We consider 10 films with (001) faces. Their work function, surface energy and mean nearest-neighbour distance were calculated with VASP 6.6.1 at the r2SCAN level and are listed below.

| crystal | crystal structure | film | work function (eV) | surface energy (J/m²) | mean nearest-neighbour distance (Å) |
|---|---|---|---|---|---|
| YbSi(001) | Cmcm | 9.6 Å | 3.5 | 1.0 | 2.7208 |
| IrMo(001) | Pmma | 9.6 Å | 5.1 | 2.6 | 2.6910 |
| SrSi2(001) | P4_132 | 9.7 Å | 3.6 | 0.9 | 2.6396 |
| TiCu2(001) | Cmcm | 10.9 Å | 4.6 | 1.8 | 2.5511 |
| LaNiSi2(001) | Cmcm | 6.1 Å | 3.7 | 1.4 | 2.5211 |
| IrGe(001) | Pnma | 9.4 Å | 4.6 | 1.6 | 2.4585 |
| NiRuMo(001) | C2/m | 6.0 Å | 4.9 | 3.1 | 2.3955 |
| Co2SiGe(001) | P2_1 | 9.0 Å | 4.6 | 2.0 | 2.2744 |
| CoNiSi2(001) | P2_1 | 4.4 Å | 4.8 | 1.4 | 2.2643 |
| Co2MoB4(001) | Immm | 6.2 Å | 5.1 | 2.6 | 1.9284 |

Averaged over the 3 crystals that contain molybdenum, the work function is 5.0 eV. For the remaining crystals the mean is 4.2 eV. On the whole, the crystals with the larger work function are also those with the higher surface energy. Not every pair follows this pattern. For CoNiSi2(001) the work function is 4.8 eV and for TiCu2(001) it is 4.6 eV, so CoNiSi2(001) has the larger work function, yet the surface energy of CoNiSi2(001), 1.4 J/m², is lower than the 1.8 J/m² of TiCu2(001).